We calculated the density of states near the Fermi level and lattice parameter a of 8 crystals of space group P-43m with LDA in the unnamed plane-wave code. The results are collected in the table.

| crystal | DOS within 0.2 eV of the Fermi level (states/eV per atom) | a (Å) |
|---|---|---|
| Ti4Ge3C | 0.8 | 5.39 |
| Ta4Ge3C | 0.6 | 5.45 |
| Nb4GeC3 | 0.5 | 5.01 |
| Ti3NbC4 | 0.4 | 4.68 |
| Ti3TaC4 | 0.4 | 4.68 |
| Ta4GeC3 | 0.4 | 5.00 |
| In4SbN3 | 0.3 | 5.32 |
| Ge3Sn4C | 0.1 | 5.79 |

Among these crystals, the density of states near the Fermi level is highest for Ti4Ge3C, at 0.8 states/eV per atom, and lowest for Ge3Sn4C, at 0.1 states/eV per atom. In this table, the lattice parameter a and the density of states near the Fermi level show no clear relation.